# Table of electron affinity, surface energy and minimum direct gap for films that contain oxygen

Here we compare 13 films that contain oxygen. For each one the table gives the electron affinity, surface energy and minimum direct gap. The values come from vdW-DF-cx calculations in SIESTA 5.4.2.

| crystal | crystal structure | film | electron affinity (eV) | surface energy (J/m²) | minimum direct gap (eV) |
|---|---|---|---|---|---|
| SnO2(001) | rutile | 6.4 Å | 6.35 | 1.9 | 0.53 |
| TiSiO4(010) | Cmmm | 15.7 Å | 6.65 | 1.5 | 0.86 |
| Sr2ZnCu2S2O2(100) | I4/mmm | 7.9 Å | 2.91 | 1.1 | 1.05 |
| SiGeO4(010) | Cmmm | 12.4 Å | 5.98 | 1.4 | 1.86 |
| GeO2(100) | P4_32_12 | 7.5 Å | 5.25 | 0.6 | 1.98 |
| ZrO2(010) | P2_1/c | 7.9 Å | 1.24 | 2.7 | 2.30 |
| ZnO(001) | rock salt | 14.9 Å | 3.90 | 1.2 | 2.33 |
| Ba2SnO4(001) | I4/mmm | 13.3 Å | 1.10 | 0.7 | 2.45 |
| ZnWO4(010) | P2/c | 11.6 Å | 4.23 | 0.7 | 3.04 |
| Li2O(111) | antifluorite | 13.4 Å | 0.43 | 0.8 | 3.38 |
| MgO(001) | rock salt | 8.4 Å | 1.27 | 1.3 | 3.79 |
| HfO2(100) | P4_2/nmc | 3.6 Å | 2.20 | 1.3 | 3.93 |
| KCaCO3F(11-20) | P-6m2 | 12.9 Å | 1.34 | 0.6 | 4.36 |

TiSiO4(010) has the largest electron affinity in the table, at 6.65 eV. Li2O(111) has the smallest, at 0.43 eV. As a rule, a larger electron affinity comes with a smaller minimum direct gap. The rule is a tendency, not a law. An exception is HfO2(100) against Ba2SnO4(001). Its electron affinity is larger (2.20 eV against 1.10 eV), yet its minimum direct gap is larger (3.93 eV against 2.45 eV). ZnWO4(010) and ZrO2(010) also break the trend. ZnWO4(010) has the larger electron affinity, 4.23 eV against 1.24 eV. Yet its minimum direct gap is larger than that of ZrO2(010), 3.04 eV against 2.30 eV.